Table of minimum direct gaps for crystals of three elements

For 15 crystals of three elements, the minimum direct gaps were calculated with r2SCAN+rVV10, using VASP 6.6.1. The results are given in the table below. Prior to the calculations, each crystal structure had been relaxed with rev-vdW-DF2. The mean atomic mass is given by the formula of each crystal and does not come from the calculations.

| crystal | structure | minimum direct gap (eV) | mean atomic mass (u) |
|---|---|---|---|
| WMoSe4 | P-3m1 | 1.4 | 99 |
| Pb8SeS7 | Fmm2 | 1.4 | 123 |
| In2SeS | P-6m2 | 0.9 | 85 |
| In2B3N5 | Fmm2 | 2.9 | 33 |
| ZnPbO2 | P4mm | 2.1 | 76 |
| GeSnS2 | Pmc2_1 | 1.4 | 64 |
| Bi2TeO2 | R3m | 0.6 | 116 |
| WMo3Se8 | Imm2 | 1.3 | 92 |
| Sn2OF2 | C2/m | 2.8 | 58 |
| GeSn3O4 | C2/m | 0.7 | 62 |
| ZnPbSe2 | P-6m2 | 0.5 | 108 |
| CdPbTe2 | P-3m1 | 0.4 | 144 |
| WMo2O6 | P3m1 | 1.4 | 52 |
| Mn4Te3Se | P4mm | 1.3 | 85 |
| LiSbO2 | P4mm | 1.9 | 40 |

Crystals with a larger minimum direct gap tend to have a lower mean atomic mass. One exception concerns WMoSe4 and GeSn3O4. The minimum direct gap is larger for WMoSe4 (1.4 eV) than for GeSn3O4 (0.7 eV), while the mean atomic mass of WMoSe4, at 99 u, is higher than that of GeSn3O4, at 62 u. Averaged over the 3 crystals that contain tellurium, the minimum direct gap is 0.8 eV. For the remaining crystals the mean is 1.6 eV. Of all crystals listed, In2B3N5 has the largest minimum direct gap (2.9 eV), while CdPbTe2 has the smallest (0.4 eV).